## A comparison of heat capacity at 300 K and maximum zone-centre phonon frequency without LO shift across crystals of two elements

Listed below are the heat capacity at 300 K and maximum zone-centre phonon frequency without LO shift of 8 crystals of two elements, each of them calculated at the LDA level with VASP.

| crystal | structure | isobaric heat capacity at 300 K (J/(K·mol of atoms)) | max. phonon at Γ, no LO shift (cm⁻¹) |
|---|---|---|---|
| YAg | CsCl type | 25.4 | 128 |
| CdF2 | fluorite | 22.7 | 321 |
| ScS | rock salt | 22.9 | 338 |
| Pd3Pb | Cu3Au type | 25.0 | 193 |
| HfIr3 | Cu3Au type | 24.7 | 182 |
| ZnCu | CsCl type | 24.7 | 217 |
| HfB2 | P6/mmm | 15.9 | 830 |
| CaPd | CsCl type | 24.9 | 168 |

Within this set, YAg has the highest heat capacity at 300 K, at 25.4 J/(K·mol of atoms), whereas HfB2 has the lowest heat capacity at 300 K, at 15.9 J/(K·mol of atoms). Looking across the table, the heat capacity at 300 K is mostly lower where the maximum zone-centre phonon frequency without LO shift is higher, even if this does not hold for every pair of crystals. ScS runs against this tendency: its maximum zone-centre phonon frequency without LO shift of 338 cm⁻¹ is higher than that of CdF2 (321 cm⁻¹), yet its heat capacity at 300 K, 22.9 J/(K·mol of atoms), is higher than the 22.7 J/(K·mol of atoms) found for CdF2.